The minimum optical phonon frequency, maximum zone-centre phonon frequency without LO shift and density shown here were obtained from PET-OMat-S calculations in UPET 0.3.1 for 10 crystals that contain boron.

| crystal | structure | min. optical phonon at Γ (cm⁻¹) | max. phonon at Γ, no LO shift (cm⁻¹) | density (g/cm³) |
|---|---|---|---|---|
| CoNi2PtB2 | Fmm2 | 48.8 | 501.4 | 11.25 |
| AlBSbAs | P3m1 | 73.6 | 557.7 | 4.70 |
| In2BAs3 | Imm2 | 51.0 | 574.8 | 5.49 |
| ScNi3B2 | P6/mmm | 145.9 | 604.3 | 6.43 |
| Fe5CoB6 | Amm2 | 161.5 | 762.3 | 7.03 |
| InBAsN | P3m1 | 77.9 | 875.8 | 5.83 |
| MnCrB8 | P2/m | 271.8 | 928.0 | 4.42 |
| CaCrB2O6 | R-3 | 179.2 | 1153.6 | 3.31 |
| LaGdB8C4 | I4/mmm | -111.9 | 1346.5 | 5.48 |
| Na4BN2Cl | P4/mmm | 82.8 | 1603.5 | 1.32 |

When the crystals were compared, those with a higher maximum zone-centre phonon frequency without LO shift mostly had a lower density. Fe5CoB6 and AlBSbAs went against this. With 762.3 cm⁻¹, Fe5CoB6 had a higher maximum zone-centre phonon frequency without LO shift than AlBSbAs, which had 557.7 cm⁻¹. Even so, the density of Fe5CoB6, 7.03 g/cm³, was higher than that of AlBSbAs, 4.70 g/cm³.

A negative entry in the phonon table marked an imaginary frequency. We took this to mean that the structure was not stable as it was set up.